## Computed values for crystals that contain zirconium: density of states near the Fermi level and mean nearest-neighbour distance

The following table collects density of states near the Fermi level and mean nearest-neighbour distance for 12 crystals that contain zirconium. These are calculated values, obtained with PBE using VASP 6.6.1. The mean atomic mass is listed for reference. It was not computed. It is fixed by the formula.

| crystal | structure | DOS within 0.2 eV of the Fermi level (states/eV per atom) | mean atomic mass (u) | mean nearest-neighbour distance (Å) |
|---|---|---|---|---|
| BaSrZr2Te6 | P-6m2 | 0.4 | 117 | 3.10 |
| ZrNbAu2 | Amm2 | 1.1 | 145 | 2.86 |
| LiZrNbAu | Pmm2 | 0.9 | 97 | 2.69 |
| ZrVCu6 | Pmm2 | 0.6 | 65 | 2.56 |
| ZrTaNbS6 | P3m1 | 0.3 | 62 | 2.54 |
| ZrCu2P2 | P-3m1 | 0.1 | 56 | 2.38 |
| Zr3Ti3In2C2 | P-4m2 | 0.7 | 67 | 2.37 |
| Zr2VCN2 | Immm | 0.5 | 46 | 2.22 |
| Zr2HfTi2N5 | C2/m | 0.4 | 53 | 2.19 |
| ZrTi3N4 | R-3m | 0.4 | 36 | 2.16 |
| SrZrTi2O6 | P4/mmm | 0.5 | 37 | 2.08 |
| ZrNbSiO6 | P3m1 | 0.6 | 34 | 1.99 |

Which crystal has the largest mean nearest-neighbour distance? It is BaSrZr2Te6, at 3.10 Å. The smallest belongs to ZrNbSiO6, at 1.99 Å. Now compare mean atomic mass and mean nearest-neighbour distance. Crystals with a higher mean atomic mass mostly have a larger mean nearest-neighbour distance as well. This is a tendency, not a strict rule. The trend does not hold for every pair. Compare Zr3Ti3In2C2 with ZrTaNbS6. The mean atomic mass of Zr3Ti3In2C2 is 67 u, that of ZrTaNbS6 is 62 u. But the mean nearest-neighbour distance of Zr3Ti3In2C2 is smaller, at 2.37 Å against 2.54 Å.